This entry covers 12 point defects in crystals that contain tellurium. Their maximum shift of a host atom and outward shift of the neighbours come from PBE calculations run in the unnamed code.

```
crystal     crystal structure                                                                                       defect  max. shift of a host atom (Å)  mean outward shift of neighbours (Å)
CdPbTe2                     –                                                   Te-on-Cd antisite, sheet, cell of 36 atoms                            0.5                                  0.26
In8TeSeS6                  Cm                                                   In vacancy (site 3 of 6), cell of 31 atoms                            0.7                                  0.22
Pt3Te4Se2                  Cm                                                   Te vacancy (site 3 of 4), cell of 26 atoms                            0.2                                  0.07
ReMoTe2S2                Imm2                                         Te vacancy (next to 2 Mo and 1 Re), cell of 23 atoms                            0.1                                  0.07
Ge2Sb2Te5                  Cm                                            Sb-on-Ge antisite (site 1 of 2), cell of 36 atoms                            0.2                                  0.06
BiSbTe3                     –                                                   Te-on-Bi antisite, sheet, cell of 20 atoms                            0.5                                  0.04
LaSbTe                 P4/nmm                                                                 Sb vacancy, cell of 23 atoms                            0.1                                 -0.01
Bi2Te3                      –                                            Te vacancy (3-fold site), sheet, cell of 34 atoms                            0.1                                 -0.08
PtTe2               CdI2 type                                                          Pt-on-Te antisite, cell of 27 atoms                            0.4                                 -0.14
CdCu2GeTe4                 C2  Ge-on-Te antisite (site 2 of 2), +0.75% biaxial strain in the (110) plane, cell of 32 atoms                            0.3                                 -0.17
CdTe              zinc blende                                                                 Cd vacancy, cell of 31 atoms                            0.2                                 -0.23
Hf2Te3S3                    –                                            Te vacancy (next to 1 S), sheet, cell of 31 atoms                            0.8                                 -0.82
```

Knowing the outward shift of the neighbours of a crystal in this table tells you little about its maximum shift of a host atom. The Te-on-Cd antisite in CdPbTe2 has the largest outward shift of the neighbours in the table, at 0.26 Å, and the Te vacancy in Hf2Te3S3 the smallest, at -0.82 Å.